**Calculated band gap and density of crystals of space group P2 that contain germanium**

This table collects calculated band gap and density for 10 crystals of space group P2 that contain germanium, obtained with PBEsol as implemented in VASP. No calculation is needed for the mean atomic mass, which is determined by the formula.

```json
[
  {"crystal": "HfTa2Si2Ge4", "band gap (eV)": 0.00, "density (g/cm³)": 10.4, "mean atomic mass (u)": 98.6},
  {"crystal": "SiGeSnSe6", "band gap (eV)": 0.32, "density (g/cm³)": 3.6, "mean atomic mass (u)": 77.0},
  {"crystal": "HfTiSi2Ge2", "band gap (eV)": 0.00, "density (g/cm³)": 7.6, "mean atomic mass (u)": 71.3},
  {"crystal": "Ti4TaSiGe6", "band gap (eV)": 0.00, "density (g/cm³)": 7.4, "mean atomic mass (u)": 69.7},
  {"crystal": "ZrTiSi2Ge2", "band gap (eV)": 0.00, "density (g/cm³)": 5.9, "mean atomic mass (u)": 56.8},
  {"crystal": "GeSn3O8", "band gap (eV)": 1.24, "density (g/cm³)": 6.8, "mean atomic mass (u)": 46.4},
  {"crystal": "SiGeSnS6", "band gap (eV)": 1.08, "density (g/cm³)": 2.5, "mean atomic mass (u)": 45.8},
  {"crystal": "HfGe3O8", "band gap (eV)": 2.67, "density (g/cm³)": 7.3, "mean atomic mass (u)": 43.7},
  {"crystal": "SiGeSnO6", "band gap (eV)": 2.90, "density (g/cm³)": 3.4, "mean atomic mass (u)": 35.0},
  {"crystal": "Zr2Si3GeO12", "band gap (eV)": 4.26, "density (g/cm³)": 3.3, "mean atomic mass (u)": 29.5}
]
```

In general, a larger band gap goes with a lower mean atomic mass in this table, though not in every case. For SiGeSnSe6 and ZrTiSi2Ge2, the tendency is reversed. Although SiGeSnSe6 has the larger band gap (0.32 eV against 0.00 eV), its mean atomic mass of 77.0 u is higher than that of ZrTiSi2Ge2, 56.8 u. The band gap falls steadily along SiGeSnO6 2.90 eV, SiGeSnS6 1.08 eV, SiGeSnSe6 0.32 eV, where a single element is replaced by the next one down its group.